# Distance to the site's neighbours and change in volume per atom of arsenic-doped crystals that contain silicon

Table 1 gives calculated values of distance to the site's neighbours and change in volume per atom for 14 arsenic-doped crystals that contain silicon. The calculations used PBEsol and were run in VASP.

```
crystal   crystal structure                                                                 defect  mean distance to neighbours (Å)  change in volume (%)
NiSi2                  Immm      As-doped, +2% biaxial strain in the (110) plane, cell of 24 atoms                             2.42                   1.0
CoNi3Si8             I4/mmm                                             As-doped, cell of 24 atoms                             2.38                   2.1
SiGe2C                 P3m1                                             As-doped, cell of 36 atoms                             2.36                   0.9
SrSi2                P4_132                                             As-doped, cell of 24 atoms                             2.51                   1.1
CoNi2Si6             I4/mmm                                             As-doped, cell of 36 atoms                             2.37                   1.4
SiC5                   P3m1  As-doped, +0.75% biaxial strain in the (0001) plane, cell of 54 atoms                             1.90                   1.7
CaIn2Si2               Cmm2                                             As-doped, cell of 30 atoms                             2.78                   1.0
TaSiC2                  R3m                                             As-doped, cell of 28 atoms                             2.37                   3.9
Si3Sn                 P-4m2                                             As-doped, cell of 32 atoms                             2.44                  -1.7
Ca3SiO5                 R3m                                             As-doped, cell of 27 atoms                             2.22                   7.3
Nb4CoSi              P4/mcc                                             As-doped, cell of 24 atoms                             2.66                   0.5
NiRuSi2                P2_1                                             As-doped, cell of 32 atoms                             2.66                   0.8
Mg2Si          antifluorite                                             As-doped, cell of 24 atoms                             2.81                   0.0
GeSiC2                P-4m2                                             As-doped, cell of 32 atoms                             2.24                   4.6
```

Of the crystals listed, As-doped Ca3SiO5 has the largest change in volume per atom, at 7.3 %. The smallest change in volume per atom belongs to As-doped Si3Sn, at -1.7 %. The data show a tendency for the change in volume per atom and the distance to the site's neighbours to move in opposite directions. A crystal with a larger change in volume per atom mostly has a smaller distance to the site's neighbours. A counterexample is found in As-doped CaIn2Si2 and As-doped Si3Sn. With 1.0 % against -1.7 %, As-doped CaIn2Si2 has the larger change in volume per atom. With 2.78 Å against 2.44 Å, its distance to the site's neighbours is still larger than that of As-doped Si3Sn.